Using CP2K 2026.2 with PBE+D3(BJ), the formation energy, band gap and mean nearest-neighbour distance were computed for 13 crystals of space group I-4. The table below summarises the results.

```
crystal     formation energy (eV/atom)  band gap (eV)  mean nearest-neighbour distance (Å)
Ag2HgGeS4                       −0.301          0.440                               2.3622
In2CdSe4                        −0.550          0.878                               2.6317
Ag2SnPbSe4                      −0.183          0.459                               2.6536
AlGaIn2Sb4                      −0.082          0.153                               2.7118
CdAg2SiSe4                      −0.304          0.623                               2.4318
Li2GePbSe4                      −0.618          0.486                               2.5092
MgCdGe2As4                      −0.126          0.186                               2.4987
Li2GePbTe4                      −0.341          0.000                               2.7192
CdAu2SiSe4                      −0.168          0.000                               2.4342
In4SbAs2P                       −0.138          0.000                               2.6359
MgAg2GeS4                       −0.599          1.163                               2.3426
Li2CdSiSe4                      −0.812          2.443                               2.3947
ZnAg2GeS4                       −0.478          0.930                               2.3297
```

The table showed a tendency for the formation energy to be lower in crystals where the band gap was larger. One exception was Ag2SnPbSe4, whose band gap of 0.459 eV was larger than the 0.000 eV of Li2GePbTe4, while its formation energy, −0.183 eV/atom, was higher than that of Li2GePbTe4, −0.341 eV/atom.